**Results for crystals of space group P-4m2: volumes per atom**

For 17 crystals of space group P-4m2, the volumes per atom were calculated in the unnamed plane-wave code at the PBE level and are listed in the table. The column for mean atomic mass is taken from the formula of each crystal rather than calculated.

```json
[
  {"crystal": "HfSi3O8", "mean atomic mass (u)": 32.56, "volume per atom (Å³)": 20.1},
  {"crystal": "Sc2AlP3", "mean atomic mass (u)": 34.97, "volume per atom (Å³)": 21.8},
  {"crystal": "Si3Ge", "mean atomic mass (u)": 39.22, "volume per atom (Å³)": 21.2},
  {"crystal": "AsP2", "mean atomic mass (u)": 45.62, "volume per atom (Å³)": 25.4},
  {"crystal": "Ca2Ge3N", "mean atomic mass (u)": 52.01, "volume per atom (Å³)": 29.8},
  {"crystal": "GaAl3As4", "mean atomic mass (u)": 56.29, "volume per atom (Å³)": 23.6},
  {"crystal": "Mg5CdSe6", "mean atomic mass (u)": 58.98, "volume per atom (Å³)": 27.4},
  {"crystal": "GaInP2", "mean atomic mass (u)": 61.62, "volume per atom (Å³)": 23.6},
  {"crystal": "AlGa5As6", "mean atomic mass (u)": 68.76, "volume per atom (Å³)": 23.7},
  {"crystal": "AlGa3Sb2", "mean atomic mass (u)": 79.95, "volume per atom (Å³)": 27.3},
  {"crystal": "GaInAs2", "mean atomic mass (u)": 83.60, "volume per atom (Å³)": 26.6},
  {"crystal": "Cd3HgSe4", "mean atomic mass (u)": 106.71, "volume per atom (Å³)": 30.1},
  {"crystal": "CdHg3Se4", "mean atomic mass (u)": 128.76, "volume per atom (Å³)": 30.4},
  {"crystal": "TaPt2Ge3", "mean atomic mass (u)": 131.50, "volume per atom (Å³)": 19.0},
  {"crystal": "Pt3Ge2", "mean atomic mass (u)": 146.10, "volume per atom (Å³)": 17.0},
  {"crystal": "Ta3Mo", "mean atomic mass (u)": 159.70, "volume per atom (Å³)": 17.6},
  {"crystal": "Ba3Bi2", "mean atomic mass (u)": 165.99, "volume per atom (Å³)": 48.6}
]
```

Across the table the volume per atom ranges from 17.0 Å³ for Pt3Ge2 to 48.6 Å³ for Ba3Bi2. No clear trend connects the mean atomic mass with the volume per atom here.